**Crystals of two elements, calculated volume per atom, density of states near the Fermi level, Fermi velocity and density**

Each row gives the volume per atom, density of states near the Fermi level, Fermi velocity and density of one of 9 crystals of two elements, as calculated with PBE+D3 in CP2K 2026.2.

```
crystal	volume per atom (Å³)	DOS within 0.2 eV of the Fermi level (states/eV per atom)	mean Fermi velocity (×10⁵ m/s)	density (g/cm³)
BiTe (zinc blende)	46.39	0.793	6.5	6.025
SrHg (CsCl type)	31.20	0.631	6.3	7.670
CaHg (CsCl type)	26.28	0.565	7.9	7.605
LaSe (rock salt)	27.95	0.516	8.3	6.472
LuSe (rock salt)	21.98	0.470	8.7	9.594
CaN2 (I4/mmm)	12.81	0.456	5.4	2.942
CaSi (Cmcm)	23.14	0.426	4.0	2.446
Zn2Au (antifluorite)	18.15	0.360	11.4	9.997
ZnCu (CsCl type)	12.42	0.244	13.6	8.617
```

As a rule, a higher density goes with a higher Fermi velocity, though not in every case. SrHg and LaSe do not fit. The density is higher for SrHg (7.670 g/cm³ against 6.472 g/cm³), while the Fermi velocity of SrHg is lower (6.3 ×10⁵ m/s against 8.3 ×10⁵ m/s).

Of all entries, ZnCu has the highest Fermi velocity, at 13.6 ×10⁵ m/s, and CaSi the lowest, at 4.0 ×10⁵ m/s. The 3 crystals that contain calcium have a mean Fermi velocity of 5.8 ×10⁵ m/s, the others one of 9.1 ×10⁵ m/s.